For 6 crystals that contain gold, effective hole mass, bulk modulus and effective electron mass were calculated with PBEsol in GPAW 26.7.0 and are given in the table. The mean atomic mass needed no calculation beyond the formula.

\begin{tabular}{lrrrrr}
\hline
crystal & structure & hole mass (mₑ) & mean atomic mass (u) & bulk modulus (GPa) & electron mass (mₑ) \\
\hline
K4AgAuAs2 & C2/m & 1.60 & 76 & 24 & 0.31 \\
LiAuS2 & Pnnm & 1.03 & 67 & 43 & 0.80 \\
AlCd2AuTe4 & I-42m & 0.13 & 120 & 49 & 0.05 \\
Au2Se & Pn-3m & 0.62 & 158 & 64 & 0.31 \\
Al2CuAuSe4 & I-4 & 0.26 & 79 & 71 & 0.08 \\
Au4SO & P-43m & 0.29 & 139 & 99 & 0.48 \\
\hline
\end{tabular}

In most pairs of crystals, the one with the higher mean atomic mass also had the higher bulk modulus. The comparison of K4AgAuAs2 with LiAuS2 ran the other way. With 76 u against 67 u, K4AgAuAs2 had the higher mean atomic mass, yet its bulk modulus of 24 GPa was lower than the 43 GPa of LiAuS2. The highest bulk modulus was found for Au4SO, at 99 GPa. The lowest bulk modulus was that of K4AgAuAs2, at 24 GPa.